## Crystals with the zinc-blende structure: lattice parameter a and width of the top valence band

The table below lists lattice parameter a and width of the top valence band for 7 crystals with the zinc-blende structure. All values were calculated with PBEsol in the unnamed code.

| crystal | a (Å) | top valence band width (eV) |
|---|---|---|
| BeTe | 5.60 | 3.30 |
| AlAs | 5.67 | 2.82 |
| CdTe | 6.49 | 2.21 |
| MgTe | 6.44 | 1.49 |
| BeSe | 5.13 | 3.37 |
| BeS | 4.84 | 3.44 |
| BN | 3.61 | 6.64 |

Crystals with a larger lattice parameter a mostly have a smaller width of the top valence band. An exception: CdTe has a larger lattice parameter a than MgTe (6.49 Å, 6.44 Å), but a larger width of the top valence band (2.21 eV, 1.49 eV). The width of the top valence band decreases step by step down the group: BeS 3.44 eV, BeSe 3.37 eV, BeTe 3.30 eV. For crystals that contain tellurium (3 of them), the average width of the top valence band is 2.33 eV. For the others it is 4.07 eV.